# Results for crystals that contain phosphorus: formation energy and longitudinal speed of sound

For 10 crystals that contain phosphorus I calculated the formation energy and longitudinal speed of sound with PET-OMat-S, using UPET, and the following table sets out the results.

```
crystal            formation energy (eV/atom)  longitudinal speed of sound (km/s)
In3Bi2P (P3m1)                         0.0173                                2.97
GaIn6As6P (R3m)                       -0.2242                                4.09
Ga3SbAsP (P3m1)                       -0.2441                                4.54
Al2Ga3As4P (Cm)                       -0.4076                                5.29
Ta2AsP (Imm2)                         -0.7150                                5.34
Ta2NbP3 (P-3m1)                       -0.4720                                5.41
AlGa2In2P5 (Imm2)                     -0.3680                                5.54
TaNb3P4 (Cc)                          -0.9680                                6.68
Nb3AsP2 (Fdd2)                        -0.8648                                6.68
TaNbMo2P4 (Imm2)                      -0.7932                                6.76
```

The formation energy ranges from -0.9680 eV/atom for TaNb3P4 up to 0.0173 eV/atom for In3Bi2P. If I compare two crystals from the table, the one with the higher formation energy more often than not has the lower longitudinal speed of sound. I would point to AlGa2In2P5 and Ta2AsP as a case that goes against this. Although AlGa2In2P5 has the higher formation energy (-0.3680 eV/atom, compared with -0.7150 eV/atom), its longitudinal speed of sound (5.54 km/s) is higher than that of Ta2AsP (5.34 km/s). Splitting the table into the 4 crystals that contain niobium and the rest, I find mean values of formation energy of -0.7745 eV/atom and -0.3236 eV/atom.